# Crystals that contain molybdenum and their calculated mean nearest-neighbour distance and density of states near the Fermi level

Listed below are the mean nearest-neighbour distance and density of states near the Fermi level of 8 crystals that contain molybdenum, as calculated in SIESTA 5.4.2 with revPBE.

```
crystal,mean nearest-neighbour distance (Å),DOS within 0.2 eV of the Fermi level (states/eV per atom)
MoP (WC type),2.471,0.4
TiCo2Mo (Heusler),2.613,0.7
NbMoO5 (I4mm),1.890,0.3
TiNbMo2 (P2/m),2.750,1.2
TiMoN2 (P-3m1),2.157,0.3
TiMo (Cmmm),2.697,1.3
W3Mo (Pm-3n),2.621,0.3
NiMo (P4/mmm),2.644,1.1
```

In most cases, a higher density of states near the Fermi level is accompanied by a larger mean nearest-neighbour distance. The tendency does not hold for MoP and W3Mo. The density of states near the Fermi level is 0.4 states/eV per atom for MoP and 0.3 states/eV per atom for W3Mo, but the mean nearest-neighbour distance of MoP, 2.471 Å, is smaller than the 2.621 Å of W3Mo.